## Maximum atomic spin moment, change in volume per atom and gap between filled and empty levels of nickel-doped crystals

So what's in the table: 9 nickel-doped crystals, with maximum atomic spin moment, change in volume per atom and gap between filled and empty levels for each, worked out using r2SCAN in the unnamed plane-wave code.

| crystal | crystal structure | defect | max. spin moment of an atom (μB) | change in volume (%) | gap between filled and empty levels (eV) |
|---|---|---|---|---|---|
| GeO2 | P4_12_12 | Ni-doped, cell of 24 atoms | 2.10 | -0.135 | 0.78 |
| Ga2O3 | C2/m | Ni-doped, cell of 30 atoms | 1.94 | -0.056 | 1.29 |
| AlN | wurtzite | Ni-doped, cell of 72 atoms | 1.77 | 0.189 | 1.54 |
| LiNbO3 | R3c | Ni-doped, cell of 40 atoms | 1.52 | 0.287 | 0.00 |
| SnS | Pnma | Ni-doped, cell of 32 atoms | 1.33 | -0.747 | 0.33 |
| Cu2ZnSnS4 | I-4 | Ni-doped, cell of 32 atoms | 1.12 | -0.999 | 0.00 |
| SiC | P3m1 | Ni-doped, cell of 70 atoms | 1.04 | 0.229 | 0.00 |
| Cu2ZnSnSe4 | I-4 | Ni-doped, cell of 32 atoms | 0.89 | -0.065 | 0.00 |
| InCuSe2 | I-42d | Ni-doped, cell of 32 atoms | 0.84 | -0.224 | 0.00 |

Roughly speaking, crystals with a larger maximum atomic spin moment tend to have a larger gap between filled and empty levels too. One exception is Ni-doped GeO2 against Ni-doped AlN: Ni-doped GeO2 has the larger maximum atomic spin moment (2.10 μB versus 1.77 μB), but its gap between filled and empty levels is smaller, 0.78 eV versus 1.54 eV. The largest maximum atomic spin moment in the table belongs to Ni-doped GeO2, at 2.10 μB, and the smallest to Ni-doped InCuSe2, at 0.84 μB. Take the 3 crystals that contain oxygen: mean maximum atomic spin moment 1.85 μB. The others: mean maximum atomic spin moment 1.17 μB.